## Calculated density of states near the Fermi level and formation energy: crystals that contain iridium

Calculations with rev-vdW-DF2 in VASP 6.6.1 gave density of states near the Fermi level and formation energy for 9 crystals that contain iridium. The table collects the results. The mean atomic mass is not a calculated result. It follows from the formula.

| crystal | structure | DOS within 0.2 eV of the Fermi level (states/eV per atom) | mean atomic mass (u) | formation energy (eV/atom) |
|---|---|---|---|---|
| Al3NiCuIr | P4mm | 0.243 | 66 | -0.6104 |
| NiIrSi2 | Pmc2_1 | 0.345 | 77 | -0.5831 |
| AlIr3Pb2I2 | Imm2 | 0.500 | 159 | 0.0776 |
| CoIrAs2O6 | P4mm | 0.509 | 50 | -0.6286 |
| MgIrAs2 | R3m | 0.535 | 92 | 0.0390 |
| CoIrBi2O6 | P4mm | 0.556 | 77 | -0.9750 |
| IrTe2 | CdI2 type | 0.597 | 149 | -0.2345 |
| Ni2Ir2SiGe | P4mm | 0.884 | 100 | -0.3048 |
| IrTeO | P3m1 | 1.098 | 112 | -0.0638 |

- The formation energy is highest for AlIr3Pb2I2 (0.0776 eV/atom). It is lowest for CoIrBi2O6 (-0.9750 eV/atom).
- A higher mean atomic mass mostly goes with a higher formation energy. This is a tendency, not a strict rule.
- The tendency fails for IrTe2 and MgIrAs2. The mean atomic mass is 149 u for IrTe2 and 92 u for MgIrAs2. The formation energy is -0.2345 eV/atom for IrTe2 and 0.0390 eV/atom for MgIrAs2, so that of IrTe2 is lower.